## Band gaps in a set of crystals of space group R3 that contain oxygen

The band gaps shown here for 8 crystals of space group R3 that contain oxygen were obtained by calculation, with RPBE as the method and VASP as the program. Before these calculations, the structures had been relaxed with a different method, PBE. The mean atomic mass is not a calculated result. It follows directly from the formula.

| crystal | mean atomic mass (u) | band gap (eV) |
|---|---|---|
| TiIn3O6 | 48.8 | 0.00 |
| Ti3InO6 | 35.4 | 0.00 |
| GaIn3O6 | 51.0 | 1.29 |
| KLiNb2O6 | 32.8 | 2.69 |
| Mg2TiGeO6 | 26.5 | 3.19 |
| NaLiNb2O6 | 31.2 | 3.22 |
| Mg4Ti2SiGeO12 | 24.3 | 3.27 |
| Mg2TiSiO6 | 22.1 | 3.38 |

Averaged over the 3 crystals that contain indium, the band gap comes to 0.43 eV. For the remaining crystals the mean is 3.15 eV. On the whole, crystals with a larger band gap have a lower mean atomic mass, though there are exceptions. The tendency does not always hold. For GaIn3O6 the band gap is 1.29 eV, for Ti3InO6 it is 0.00 eV. The mean atomic mass of GaIn3O6 is 51.0 u, which is higher than the 35.4 u of Ti3InO6.

Whether all of these crystals can be made is not something such calculations reveal. Some of them exist only on paper.